# A look at density and volume per atom in crystals of two elements

Calculations with PBE+D3(BJ), run in CP2K 2026.2, supplied the density and volume per atom of the 11 crystals of two elements collected in the table below.

| crystal | density (g/cm³) | volume per atom (Å³) |
|---|---|---|
| BaCl2 (CdI2 type) | 3.28 | 35.18 |
| Se3O4 (Pmmm) | 3.93 | 18.18 |
| Al3Ag (C2/m) | 4.87 | 16.10 |
| LaP (rock salt) | 5.23 | 26.99 |
| LaAs2 (Cmce) | 6.53 | 24.49 |
| InAs (wurtzite) | 5.47 | 28.81 |
| CuSn (NiAs type) | 7.97 | 18.99 |
| SiC (wurtzite) | 3.25 | 10.24 |
| AlAs (rock salt) | 4.70 | 18.02 |
| InSb (zinc blende) | 5.53 | 35.51 |
| InAg3 (Cu3Au type) | 10.10 | 18.01 |

No consistent relation between the density and the volume per atom emerges from these values. A handy rule links these quantities: density equals mean atomic mass over volume per atom. Taking the mass in u and the volume in Å³, a factor of 1.6605 converts the result to g/cm³. The largest volume per atom in the table belongs to InSb, at 35.51 Å³, while SiC sits at the other end with 10.24 Å³.